Crystals of four elements and their calculated minimum direct gaps

For 10 crystals of four elements, the minimum direct gaps given in the table were obtained from LDA calculations performed with SIESTA. Unlike the other columns, the mean atomic mass was obtained from the formula rather than from the calculations.

```
crystal             mean atomic mass (u)  minimum direct gap (eV)
Zn2CdHg3Te6 (Cm)                     134                     0.15
BaCaTi2O6 (P4/mmm)                    37                     2.08
NaNb2HO6 (R3)                         31                     2.97
KTiCuN2 (P-4m2)                       36                     1.37
PtSnSe2S2 (P2/m)                      89                     0.46
ZnCd2SeS2 (I-4m2)                     72                     1.09
Cs2CdPbBr6 (Pmm2)                    106                     1.83
Sr2AlSbO6 (Fm-3m)                     42                     2.03
NaLiNb2O6 (R3)                        31                     2.96
W2Mo2Se7S (Pm)                        95                     1.08
```

Across the table, the minimum direct gap generally runs opposite to the mean atomic mass: where the mean atomic mass is higher, the minimum direct gap is usually smaller. For Cs2CdPbBr6 and PtSnSe2S2 the tendency does not hold. With 106 u, the mean atomic mass of Cs2CdPbBr6 is higher than the 89 u of PtSnSe2S2, yet its minimum direct gap, 1.83 eV, is larger than 0.46 eV. The minimum direct gap ranges from 0.15 eV for Zn2CdHg3Te6 to 2.97 eV for NaNb2HO6. The 4 crystals that contain oxygen have a mean minimum direct gap of 2.51 eV, while the remaining ones average 1.00 eV.